A table of band gap and mean nearest-neighbour distance for crystals that contain carbon

For 15 crystals that contain carbon, the band gap and mean nearest-neighbour distance were calculated with vdW-DF2. The calculations were done in VASP 6.6.1. The table shows the results.

```
crystal     structure  band gap (eV)  mean nearest-neighbour distance (Å)
CO2              Pa-3           6.44                                 1.18
CSO               R3m           4.50                                 1.31
MgCN2            R-3m           3.75                                 1.48
SiC2N4          Pn-3m           3.68                                 1.28
SeCO              R3m           3.66                                 1.36
Se2C             Pa-3           2.34                                 1.73
Mg3ZnC4N8        R-3m           2.27                                 1.48
Si7GeC8         F-43m           2.00                                 1.92
Si7SnC8         F-43m           1.90                                 1.93
MgZnC2N4         P2/m           1.88                                 1.48
TiSiC2          P-4m2           0.49                                 1.98
HfSiC2          P-4m2           0.00                                 2.04
ZrHf3Al2C2       P3m1           0.00                                 2.49
ZrTa3Al2C2       P3m1           0.00                                 2.41
ZrNb3Al2C2       P3m1           0.00                                 2.41
```

A mean band gap of 4.87 eV is found for the 3 crystals that contain oxygen. The remaining crystals give a mean of 1.53 eV. The columns for mean nearest-neighbour distance and band gap show a trend. The band gap mostly decreases as the mean nearest-neighbour distance increases. The trend does not hold for MgCN2 and SeCO. MgCN2 has a mean nearest-neighbour distance of 1.48 Å, while SeCO has 1.36 Å. However, MgCN2 has a band gap of 3.75 eV, which is larger than the 3.66 eV of SeCO.